The table lists the band gap, electron affinity and ionisation energy of 7 films that contain lithium, calculated with PBE in GPAW. The crystal structures had been relaxed with PBEsol beforehand.

| crystal | crystal structure | film | band gap (eV) | electron affinity (eV) | ionisation energy (eV) |
|---|---|---|---|---|---|
| LiScTe2(11-20) | R3m | 6.9 Å | 1.037 | 4.1 | 5.103 |
| LiSbTe2(11-20) | P-3m1 | 8.5 Å | 0.602 | 4.1 | 4.666 |
| LiAg2BrCl2(11-20) | P3m1 | 3.8 Å | 2.680 | 3.5 | 6.132 |
| LiC(010) | Immm | 12.0 Å | 2.879 | 3.2 | 6.055 |
| LiAgTe(110) | half-Heusler | 9.2 Å | 1.211 | 3.1 | 4.318 |
| LiI(001) | – | 15 Å, Li at the surface | 4.408 | 1.5 | 5.863 |
| LiF(110) | rock salt | 21.3 Å | 6.111 | 1.0 | 7.147 |

In most cases, a crystal whose electron affinity is larger has a smaller band gap. An exception: LiAg2BrCl2(11-20), with a larger electron affinity than LiAgTe(110) (3.5 eV against 3.1 eV), has a band gap of 2.680 eV, which is larger than the 1.211 eV of LiAgTe(110). Mean electron affinity: 3.8 eV for the 3 crystals that contain tellurium, 2.3 eV for the rest.